Set: 12 crystals that contain germanium. Quantities: degree of spin polarisation near the Fermi level and density. Source: PBEsol calculations in VASP 6.6.1.

```
crystal              degree of spin polarisation (%)  density (g/cm³)
TiCo2Pt2Ge (P-6m2)                              15.6           12.717
MnRh2Ge (Heusler)                                6.1           10.277
Co4NiRuGe4 (P4/mmm)                             37.1            9.621
TiTa2VGe4 (P2/m)                                 6.4            9.278
FeNi2Ge (P4/mmm)                                64.5            9.127
Mn2GaCo4Ge (R-3m)                               88.3            9.026
Pr2Ge2Sn (P4/mbm)                               83.8            7.655
VGe3 (Pm-3n)                                    37.2            7.106
MnAu2GeS4 (I-42m)                               21.4            6.446
CrGe2Se3 (Immm)                                 99.6            5.937
VGeO4 (Cmmm)                                    85.5            5.405
Li2CoGeO4 (P2/m)                                93.1            4.939
```

The degree of spin polarisation near the Fermi level spans from 6.1 % for MnRh2Ge to 99.6 % for CrGe2Se3. In most cases, where the density is higher, the degree of spin polarisation near the Fermi level is lower. Not all pairs follow the trend. FeNi2Ge has a higher density than MnAu2GeS4 (9.127 g/cm³ vs. 6.446 g/cm³). Its degree of spin polarisation near the Fermi level is higher, though: 64.5 % vs. 21.4 %. The density hardly separates TiTa2VGe4 (9.278 g/cm³) from FeNi2Ge (9.127 g/cm³). The degree of spin polarisation near the Fermi level does, at 6.4 % and 64.5 %.